The table below lists the electron affinity, mean nearest-neighbour distance, ionisation energy and band gap of 18 films that contain copper, all calculated with r2SCAN in the unnamed plane-wave code.

| crystal | crystal structure | film | electron affinity (eV) | mean nearest-neighbour distance (Å) | ionisation energy (eV) | band gap (eV) |
|---|---|---|---|---|---|---|
| GaCuO2(100) | Pna2_1 | 10.7 Å | 4.586 | 1.8473 | 5.09 | 0.508 |
| Sc2AlCu3O6(11-20) | – | 10 Å, Al at the surface | 2.751 | 1.8554 | 5.25 | 2.498 |
| LiCu2F5(001) | Cmcm | 14.6 Å | 6.908 | 1.8738 | 7.70 | 0.791 |
| ScIn2Cu3O6(010) | C2/m | 4.9 Å | 3.637 | 1.8744 | 4.55 | 0.913 |
| CuScO2(11-20) | P6_3/mmc | 8.0 Å | 1.732 | 1.8747 | 4.18 | 2.453 |
| SrCu2O3(100) | Pmmn | 8.0 Å | 4.163 | 1.9794 | 4.31 | 0.146 |
| CuBSe2(110) | I-42d | 5.6 Å | 4.525 | 2.0867 | 5.53 | 1.004 |
| Cu2GeS3(010) | Imm2 | 5.5 Å | 4.779 | 2.2004 | 4.96 | 0.182 |
| Sr2ZnCu2S2O2(100) | I4/mmm | 4.0 Å | 1.645 | 2.2050 | 2.02 | 0.376 |
| LiCuBrCl(11-20) | P3m1 | 3.9 Å | 2.347 | 2.2858 | 5.20 | 2.850 |
| CaCu2S2(11-20) | P-3m1 | 3.8 Å | 2.337 | 2.3232 | 4.09 | 1.749 |
| LiCuS(101) | P4_2/mmc | 12.7 Å | 2.343 | 2.3261 | 3.60 | 1.257 |
| Mg2InCuS4(100) | I-42m | 5.6 Å | 3.731 | 2.3872 | 4.95 | 1.215 |
| CuAgCl2(001) | – | 11 Å, Cu at the surface | 4.502 | 2.4715 | 5.37 | 0.864 |
| SrCaCu2P2(11-20) | P-3m1 | 8.0 Å | 2.501 | 2.4716 | 3.45 | 0.946 |
| Cu2SnTe3(100) | Imm2 | 4.3 Å | 4.205 | 2.5504 | 4.66 | 0.459 |
| CuI(110) | zinc blende | 10.6 Å | 2.791 | 2.5531 | 4.81 | 2.023 |
| CuAgI2(11-20) | P3m1 | 10.8 Å | 3.489 | 2.6237 | 5.23 | 1.738 |

Of the crystals in the table, LiCu2F5(001) has the largest electron affinity, at 6.908 eV, and Sr2ZnCu2S2O2(100) has the smallest electron affinity, at 1.645 eV. On the whole, the electron affinity goes up with the ionisation energy: where the ionisation energy is higher, the electron affinity tends to be larger too. Not every pair fits. LiCuBrCl(11-20) has an ionisation energy of 5.20 eV and SrCu2O3(100) one of 4.31 eV, so the ionisation energy of LiCuBrCl(11-20) is higher, but the electron affinity of LiCuBrCl(11-20) is smaller: 2.347 eV, compared with 4.163 eV for SrCu2O3(100).